## Volume per atom and density in a set of crystals of space group P-62m

For 10 crystals of space group P-62m the calculated volume per atom and density are given below. The calculations used PET-OMAD-S and were run in UPET.

| crystal | volume per atom (Å³) | density (g/cm³) |
|---|---|---|
| Pt6Si2Pb | 15.9 | 16.656 |
| Pt2Si | 14.3 | 16.162 |
| Re3S3N2 | 12.4 | 11.450 |
| Re3As2S3 | 15.7 | 10.606 |
| Re3Sb2S3 | 17.7 | 10.528 |
| Ti5Nb | 16.9 | 5.442 |
| BaBr2 | 32.7 | 5.024 |
| Al3CuTe2S3 | 27.2 | 3.369 |
| Al | 16.5 | 2.719 |
| NaLi5 | 22.9 | 0.696 |

The highest density in the table belongs to Pt6Si2Pb (16.656 g/cm³), the lowest to NaLi5 (0.696 g/cm³). On the whole, the density falls as the volume per atom rises: where the volume per atom is larger, the density is mostly lower.

The tendency does not hold for Pt6Si2Pb and Re3S3N2. Although Pt6Si2Pb has the larger volume per atom, 15.9 Å³ compared with 12.4 Å³, its density of 16.656 g/cm³ is higher than the 11.450 g/cm³ of Re3S3N2. Although the atoms of Pt6Si2Pb take up more room than those of Re3S3N2, Pt6Si2Pb has the higher density. This comes entirely from the mean atomic mass, which is 159 u for Pt6Si2Pb and 85 u for Re3S3N2. Density is that mass divided by the volume per atom, so the heavier atoms more than make up for the extra volume.